### Calculated band gap, electron affinity and ionisation energy of films with (10-10) faces

This table holds calculated values for 18 films with (10-10) faces. It gives their band gap, electron affinity and ionisation energy. PBEsol in GPAW was used. All structures had been relaxed with PBE first. That is a different method from the one used here.

| crystal | crystal structure | film | band gap (eV) | electron affinity (eV) | ionisation energy (eV) |
|---|---|---|---|---|---|
| LuF3(10-10) | P-3m1 | 13.4 Å | 6.6 | 2.10 | 8.69 |
| CsTlI2(10-10) | P-3m1 | 4.5 Å | 2.8 | 2.68 | 5.44 |
| SiO2(10-10) | P3_121 | 15.9 Å | 2.5 | 4.98 | 7.49 |
| SiC(10-10) | P6_3mc | 10.7 Å, H-capped | 2.4 | 2.52 | 4.96 |
| MgTe(10-10) | wurtzite | 8.0 Å | 2.4 | 3.55 | 5.97 |
| CsInI2(10-10) | P-3m1 | 17.9 Å | 2.4 | 2.83 | 5.21 |
| ZnS(10-10) | wurtzite | 13.3 Å | 2.1 | 3.96 | 6.04 |
| Sc2GaN3(10-10) | P-3m1 | 5.5 Å | 2.0 | 3.41 | 5.42 |
| Ga3AlN4(10-10) | – | 11 Å, Al at the surface | 1.7 | 3.87 | 5.52 |
| ZnSe(10-10) | wurtzite | 10.5 Å | 1.6 | 4.15 | 5.76 |
| ZnO(10-10) | wurtzite | 5.7 Å | 1.3 | 4.66 | 5.94 |
| Cd3Te2Se(10-10) | – | 12 Å, Se at the surface | 1.1 | 4.55 | 5.64 |
| CuCl(10-10) | wurtzite | 6.6 Å | 1.0 | 3.70 | 4.72 |
| InP(10-10) | wurtzite | 10.9 Å | 1.0 | 4.16 | 5.16 |
| Si(10-10) | P6_3/mmc | 6.7 Å, H-capped | 1.0 | 3.69 | 4.67 |
| InN(10-10) | wurtzite | 6.2 Å | 0.8 | 4.62 | 5.37 |
| GaAs(10-10) | wurtzite | 14.0 Å | 0.7 | 4.22 | 4.93 |
| GaAlN2(10-10) | R-3m | 4.3 Å | 0.2 | 3.79 | 3.98 |

The ionisation energy ranges from 3.98 eV for GaAlN2(10-10) to 8.69 eV for LuF3(10-10). The band gap and the ionisation energy tend to rise together. A larger band gap mostly goes with a higher ionisation energy. The tendency does not hold for SiC(10-10) and Cd3Te2Se(10-10). The band gap of SiC(10-10) is larger (2.4 eV, against 1.1 eV for Cd3Te2Se(10-10)). Its ionisation energy is lower (4.96 eV, against 5.64 eV). Compare also CsInI2(10-10) with ZnO(10-10). CsInI2(10-10) has the larger band gap of the two (2.4 eV and 1.3 eV). Even so, the ionisation energy of CsInI2(10-10) is lower: 5.21 eV, against 5.94 eV for ZnO(10-10).